## Computed density, mean nearest-neighbour distance and density of states near the Fermi level for crystals that contain germanium

For 11 crystals that contain germanium, the table lists density, mean nearest-neighbour distance and density of states near the Fermi level. These are calculated values, obtained with r2SCAN+rVV10 in VASP.

| crystal | density (g/cm³) | mean nearest-neighbour distance (Å) | DOS within 0.2 eV of the Fermi level (states/eV per atom) |
|---|---|---|---|
| Si3GeC4 (Pmm2) | 3.749 | 1.868 | 0.2 |
| GeSn3C4 (Pmm2) | 6.337 | 2.008 | 0.3 |
| GePb2C2 (R3m) | 9.034 | 2.217 | 0.4 |
| Ni2Pt3Si3Ge2 (Cmmm) | 10.555 | 2.413 | 0.4 |
| YbNi2Ge2 (I4/mmm) | 9.239 | 2.477 | 0.6 |
| YRh2Ge2 (I4/mmm) | 8.435 | 2.583 | 0.4 |
| Ca3GeN (Pm-3m) | 3.131 | 2.592 | 0.7 |
| LiPd2Ge (Heusler) | 8.934 | 2.604 | 0.4 |
| Ga2Ge2Se5 (P-3m1) | 5.744 | 2.629 | 0.2 |
| TaGe2Sb (R3m) | 9.026 | 2.645 | 0.5 |
| GePb (zinc blende) | 7.390 | 2.733 | 0.1 |

The mean nearest-neighbour distance does not follow the density in any clear way in this set. The mean nearest-neighbour distance is largest for GePb, at 2.733 Å, and smallest for Si3GeC4, at 1.868 Å.